### Computed mean nearest-neighbour distance and surface energy for a set of films that contain molybdenum

The table contains 16 films that contain molybdenum. For each crystal it shows the mean nearest-neighbour distance and surface energy, calculated with PET-MAD-S 1.6 in UPET.

| crystal | crystal structure | film | mean nearest-neighbour distance (Å) | surface energy (J/m²) |
|---|---|---|---|---|
| W5Mo(010) | Cmmm | 8.9 Å | 2.670 | 3.435 |
| WMoC(001) | P2_12_12 | 18.1 Å | 2.085 | 3.428 |
| Ta3WMo2(101) | P4/mmm | 9.1 Å | 2.689 | 3.318 |
| WMo2(10-10) | CdI2 type | 15.4 Å | 2.637 | 3.299 |
| NbMo2(100) | Fmmm | 6.3 Å | 2.609 | 3.161 |
| IrMo(100) | Pmma | 6.7 Å | 2.651 | 2.938 |
| Nb2Mo3(100) | C2/m | 13.1 Å | 2.648 | 2.894 |
| Nb2WMo2(100) | C2/m | 6.5 Å | 2.640 | 2.773 |
| HfMoSi(001) | Pnma | 4.1 Å | 2.589 | 2.693 |
| NbMoN2(11-20) | P3m1 | 5.8 Å | 2.069 | 2.613 |
| NbAlMo(11-20) | P3m1 | 9.0 Å | 2.622 | 2.393 |
| MoSi2(001) | I4/mmm | 3.9 Å | 2.494 | 2.085 |
| TaMoN2(10-10) | P-3m1 | 5.0 Å | 2.105 | 1.988 |
| WMoSi2Ge2(010) | Cmmm | 4.0 Å | 2.555 | 1.654 |
| WMoN2(11-20) | P3m1 | 5.9 Å | 1.938 | 1.357 |
| HfMoO5(010) | Cm | 3.8 Å | 1.849 | 0.429 |

Among these crystals, the surface energy ranges from 0.429 J/m² for HfMoO5(010) to 3.435 J/m² for W5Mo(010). The surface energy and the mean nearest-neighbour distance tend to rise together: a higher surface energy usually goes with a larger mean nearest-neighbour distance. The tendency does not hold for WMoC(001) and Nb2WMo2(100). For WMoC(001), the surface energy is 3.428 J/m² and the mean nearest-neighbour distance is 2.085 Å. For Nb2WMo2(100), they are 2.773 J/m² and 2.640 Å. So WMoC(001) has the higher surface energy but the smaller mean nearest-neighbour distance. Compare W5Mo(010) and WMoC(001). Their surface energies are close, 3.435 J/m² against 3.428 J/m². Their mean nearest-neighbour distances are not: 2.670 Å against 2.085 Å.